### How crystals of space group Pm-3n compare: elastic constant C44, volume per atom, elastic constant C11 and Debye temperature

Below are calculated elastic constant C44, volume per atom, elastic constant C11 and Debye temperature for 10 crystals of space group Pm-3n. The calculations used r2SCAN and ran in the unnamed plane-wave code.

```
crystal	C44 (GPa)	volume per atom (Å³)	C11 (GPa)	elastic Debye temperature (K)
Hf3Ge	34.8	19.855	237.1	246
Ta3Si	67.3	16.563	356.8	314
AgMo3	29.0	15.781	419.2	314
Zr3Al	45.3	21.294	181.4	353
V3Si	53.0	12.789	246.8	387
Nb3Si	71.2	16.563	312.8	420
Mo3Ge	113.0	15.021	462.2	484
Mo3Si	122.1	14.571	497.5	537
V3Ni	85.2	12.451	403.9	552
Cr3Si	157.2	11.237	528.1	739
```

There is a clear trend. A higher elastic constant C44 tends to come with a higher elastic constant C11. A few crystals may break it. Not every crystal fits. V3Si has a higher elastic constant C44 than AgMo3, 53.0 GPa against 29.0 GPa. Yet its elastic constant C11 is lower, 246.8 GPa against 419.2 GPa. Cr3Si has the highest elastic constant C11 in the table, at 528.1 GPa. Zr3Al has the lowest, at 181.4 GPa.